# On the change in volume per atom, maximum gap near the Fermi level and distance to the site's neighbours of point defects in crystals that contain boron

For 15 point defects in crystals that contain boron, the change in volume per atom, maximum gap near the Fermi level and distance to the site's neighbours were calculated with LDA using CP2K, and the results are given in the following table.

| crystal | crystal structure | defect | change in volume (%) | max. gap near the Fermi level (eV) | mean distance to neighbours (Å) |
|---|---|---|---|---|---|
| GaBO3 | R-3c | 16.7% N | 2.23 | 2.73 | 1.44 |
| AlBN2 | C222 | 12.5% Si, +3% biaxial strain in the (110) plane | 1.84 | 2.46 | 1.76 |
| Al2B3N5 | Cm | 20% C | 1.58 | 1.22 | 1.55 |
| Ca3BN3 | P4/mmm | C-doped, cell of 28 atoms | −0.01 | 1.17 | 1.41 |
| Al2BAsP2 | I-4m2 | Zn-doped, cell of 30 atoms | 2.74 | 1.15 | 2.42 |
| BAs | zinc blende | 12.5% Te | 4.10 | 1.13 | 2.20 |
| B6AsP5 | Cm | 6.67% Si | 0.38 | 1.02 | 2.00 |
| B5As2P3 | Imm2 | 16.7% S | −0.12 | 0.89 | 1.99 |
| Al2GaBP4 | Pmm2 | Ge-doped, cell of 32 atoms | 3.11 | 0.69 | 2.41 |
| AlBPN | P-6m2 | 8.33% Ti, +1.5% biaxial strain in the (0001) plane | −2.47 | 0.58 | 1.89 |
| BSb | zinc blende | Zn-doped, cell of 54 atoms | 1.73 | 0.56 | 2.43 |
| B6P5N | Cm | 20% S | 0.01 | 0.55 | 1.98 |
| Al3BAs2P2 | P3m1 | Zn-doped, cell of 32 atoms | 2.43 | 0.41 | 2.28 |
| GaBAs2 | R3m | Sn-doped, cell of 28 atoms | 1.72 | 0.25 | 2.50 |
| Ga3B4P7 | I-4m2 | 25% Sn | 12.51 | 0.21 | 2.48 |

- The maximum gap near the Fermi level and the distance to the site's neighbours generally moved in opposite directions: a larger maximum gap near the Fermi level mostly went with a smaller distance to the site's neighbours.
- One exception was Zn-doped Al2BAsP2, whose maximum gap near the Fermi level of 1.15 eV was larger than the 0.55 eV of B6P5N with 20% S, while its distance to the site's neighbours, 2.42 Å, was larger than that of B6P5N with 20% S, 1.98 Å.
- The maximum gap near the Fermi level ranged from 0.21 eV for Ga3B4P7 with 25% Sn to 2.73 eV for GaBO3 with 16.7% N.